Here we list density, formation energy and mean nearest-neighbour distance for 13 crystals of three elements. The calculations used PBEsol and were run in VASP. Mean atomic mass comes from the chemical formula, not from the calculations.

| crystal | mean atomic mass (u) | density (g/cm³) | formation energy (eV/atom) | mean nearest-neighbour distance (Å) |
|---|---|---|---|---|
| ZrTiN2 (P-3m1) | 41.8 | 6.35 | -1.61 | 2.188 |
| Ti3MoN4 (Cmmm) | 36.9 | 6.51 | -1.57 | 2.094 |
| Pb5Br8Cl2 (P4/n) | 116.4 | 6.59 | -1.07 | 3.027 |
| MgZn3S4 (Pmn2_1) | 43.6 | 3.62 | -0.96 | 2.334 |
| InAgO (C2/m) | 79.6 | 7.34 | -0.42 | 2.136 |
| CoNiGe2 (P2_1) | 65.7 | 8.92 | -0.27 | 2.386 |
| Hg2SnSe4 (I-4) | 119.4 | 7.15 | -0.26 | 2.598 |
| GaCd3Pt2 (Pn-3m) | 132.9 | 10.84 | -0.23 | 2.707 |
| Hg2BiI (P3m1) | 184.3 | 9.08 | -0.08 | 2.937 |
| CdSiAs2 (Aem2) | 72.6 | 5.02 | -0.05 | 2.407 |
| In3BAs4 (Amm2) | 81.9 | 5.62 | 0.07 | 2.361 |
| RuWGe2 (Heusler) | 107.5 | 12.50 | 0.13 | 2.648 |
| SiGe4Pb3 (P3m1) | 117.5 | 6.80 | 0.29 | 2.569 |

Among these crystals, the mean nearest-neighbour distance of Pb5Br8Cl2 is largest, at 3.027 Å. The mean nearest-neighbour distance of Ti3MoN4 is smallest, at 2.094 Å. Crystals with a larger mean nearest-neighbour distance mostly have a higher mean atomic mass as well. There are exceptions. Compare Pb5Br8Cl2 and Hg2SnSe4. Pb5Br8Cl2 has the larger mean nearest-neighbour distance, 3.027 Å against 2.598 Å. But its mean atomic mass is lower, 116.4 u against 119.4 u.